Calculated mean nearest-neighbour distance and formation energy of 8 crystals of three elements. Method r2SCAN, program VASP.

| crystal | mean nearest-neighbour distance (Å) | formation energy (eV/atom) |
|---|---|---|
| Ba4Nb2O9 (P-3m1) | 2.17 | -3.17 |
| Zr3Si3N8 (P-6) | 1.83 | -1.32 |
| ZrMo3N4 (P-3m1) | 2.19 | -0.74 |
| Mg3SiS (Imma) | 2.54 | -0.54 |
| VCu3Se4 (I-42m) | 2.35 | -0.44 |
| Al8CoNi3 (Pm-3m) | 2.42 | -0.40 |
| LiMg2Ag3 (P-3m1) | 2.80 | -0.20 |
| Nb2CuRu (P4/mmm) | 2.72 | -0.04 |

Nb2CuRu tops the table in formation energy with -0.04 eV/atom, and Ba4Nb2O9 comes last with -3.17 eV/atom. Where mean nearest-neighbour distance is larger, formation energy is mostly higher as well. For Ba4Nb2O9 the mean nearest-neighbour distance is larger than for Zr3Si3N8 (2.17 Å, 1.83 Å), but the formation energy is lower (-3.17 eV/atom, -1.32 eV/atom). Despite close mean nearest-neighbour distance values of 2.17 Å and 2.19 Å, Ba4Nb2O9 and ZrMo3N4 differ clearly in formation energy: -3.17 eV/atom and -0.74 eV/atom.